Calculated ionisation energy, band gap and electron affinity for films that contain sulfur

The table below lists ionisation energy, band gap and electron affinity for 10 films that contain sulfur, calculated with r2SCAN in the unnamed plane-wave code. Before these calculations, the structures were relaxed with PBEsol, which is not the method used here.

```
crystal          crystal structure    film  ionisation energy (eV)  band gap (eV)  electron affinity (eV)
Hf3As2S3(10-10)              P-62m   6.2 Å                    3.60           0.17                     3.4
CuBiS2(100)                   Pnma  15.4 Å                    4.53           0.35                     4.2
Pb3TeSeS(11-20)               P3m1  10.9 Å                    4.67           0.81                     3.9
In2CuAgS4(100)                 I-4   8.4 Å                    5.18           1.01                     4.2
WPbS4(001)                  I4_1/a   3.9 Å                    6.16           1.31                     4.8
ZrS2(001)                   P2_1/c   6.2 Å                    6.69           1.50                     5.2
ZnHgSeS(11-20)                 R3m   8.1 Å                    5.93           1.57                     4.4
ZnGa2S4(101)                 I-42m  18.6 Å                    6.55           2.37                     4.2
Zn4Se3S(11-20)                 R3m   7.9 Å                    6.05           2.60                     3.5
Mg2Zn3S5(11-20)                R3m   5.8 Å                    6.34           3.39                     2.9
```

A larger band gap mostly goes together with a higher ionisation energy in this table. Against the tendency, Zn4Se3S(11-20) shows a larger band gap than ZrS2(001) (2.60 eV against 1.50 eV) together with a lower ionisation energy (6.05 eV against 6.69 eV). The largest band gap in the table is that of Mg2Zn3S5(11-20), at 3.39 eV, and the smallest is that of Hf3As2S3(10-10), at 0.17 eV.